I calculated density and volume per atom for 13 crystals that contain oxygen with MACE-MPA-0, using MACE 0.3.16. The results are collected in the table below. The mean atomic mass is not a result of the calculations. It follows directly from the formula.

```
crystal                 density (g/cm³)  mean atomic mass (u)  volume per atom (Å³)
Mg2CuO3 (P-3m1)                    4.55                 26.69                  9.73
Mg2GeSnO6 (C2/m)                   5.37                 33.59                 10.40
KCaZrNbO6 (F-43m)                  4.30                 35.93                 13.87
P2TeO2 (I4/mmm)                    5.02                 44.31                 14.65
TiTe2O6 (P2_1/c)                   4.37                 44.34                 16.85
LaYGa2O6 (I-42m)                   6.56                 46.33                 11.72
KLaZrRuO6 (F-43m)                  5.77                 46.63                 13.42
LiTaO3 (Fd-3m)                     5.52                 47.18                 14.19
SrSc2PbO6 (P4/mmm)                 5.65                 48.07                 14.13
LaMgNO (P4/mmm)                    5.34                 48.31                 15.03
Ba4Zr2HfSnO12 (P4/mmm)             6.72                 61.05                 15.09
DyBi2ClO4 (P4/mmm)                 8.15                 84.99                 17.32
LaBiTe2O (P4/nmm)                  6.94                123.82                 29.61
```

As a rule, the volume per atom is larger where the mean atomic mass is higher, though not in every case. An exception is SrSc2PbO6: its mean atomic mass (48.07 u) is higher than that of TiTe2O6 (44.34 u), yet its volume per atom (14.13 Å³) is smaller than that of TiTe2O6 (16.85 Å³). I record a further deviation for KLaZrRuO6 relative to P2TeO2: the mean atomic mass of KLaZrRuO6 (46.63 u) is higher than that of P2TeO2 (44.31 u), whereas the volume per atom of KLaZrRuO6 (13.42 Å³) is smaller than that of P2TeO2 (14.65 Å³). The 3 crystals that contain tellurium have a mean volume per atom of 20.37 Å³. The others have a mean of 13.49 Å³. Of all the crystals, LaBiTe2O has the largest volume per atom, at 29.61 Å³, and Mg2CuO3 has the smallest, at 9.73 Å³.